### Electron affinity and minimum direct gap of films with (10-10) faces

The table below lists electron affinity and minimum direct gap for 14 films with (10-10) faces, all calculated with r2SCAN in VASP.

| crystal | crystal structure | film | electron affinity (eV) | minimum direct gap (eV) |
|---|---|---|---|---|
| AcN(10-10) | wurtzite | 14.7 Å | 1.6 | 0.636 |
| ZnTe(10-10) | P6_3mc | 11.1 Å | 3.6 | 1.750 |
| ZnO(10-10) | wurtzite | 5.6 Å | 4.3 | 1.663 |
| CdPbSeS(10-10) | P6_3mc | 7.1 Å | 3.6 | 1.990 |
| KAlMo2O8(10-10) | P-3m1 | 4.9 Å | 6.0 | 0.776 |
| CdS(10-10) | wurtzite | 3.6 Å | 3.6 | 2.394 |
| GaAs(10-10) | wurtzite | 6.9 Å | 3.8 | 1.523 |
| SiGe(10-10) | P6_3mc | 6.8 Å, H-capped | 3.5 | 1.251 |
| SiSn(10-10) | wurtzite | 7.3 Å, H-capped | 3.5 | 1.222 |
| CdTe(10-10) | wurtzite | 15.9 Å | 4.0 | 1.553 |
| ZnHgS2(10-10) | P6_3mc | 6.8 Å | 4.4 | 1.303 |
| AlN(10-10) | wurtzite | 13.5 Å | 2.6 | 3.350 |
| AlAs(10-10) | wurtzite | 3.5 Å | 3.0 | 2.963 |
| Mg2SnS3(10-10) | P-3m1 | 13.1 Å | 3.0 | 1.367 |

AlN(10-10) has the largest minimum direct gap here (3.350 eV), and AcN(10-10) the smallest (0.636 eV). For these crystals, knowing the electron affinity tells you little about the minimum direct gap.